### Band gap and maximum atomic spin moment of sheets that contain nickel

This table holds 6 sheets that contain nickel. Each row gives the band gap and maximum atomic spin moment, calculated with HSE06 in the unnamed code. The crystal structures come from an earlier relaxation with PBEsol.

| crystal | band gap (eV) | max. spin moment of an atom (μB) |
|---|---|---|
| NiPd5Br2 | 0.0 | 1.62 |
| MnNiCl4 | 3.5 | 4.45 |
| NiHgCl4 | 3.8 | 1.67 |
| NiPO3 | 4.1 | 1.72 |
| MgNiCl4 | 4.4 | 1.67 |
| CdNiCl4 | 4.4 | 1.68 |

The maximum atomic spin moment of MnNiCl4 is 4.45 μB. This is the largest value here. The smallest value belongs to NiPd5Br2, at 1.62 μB. We find no clear link between the maximum atomic spin moment and the band gap in these crystals.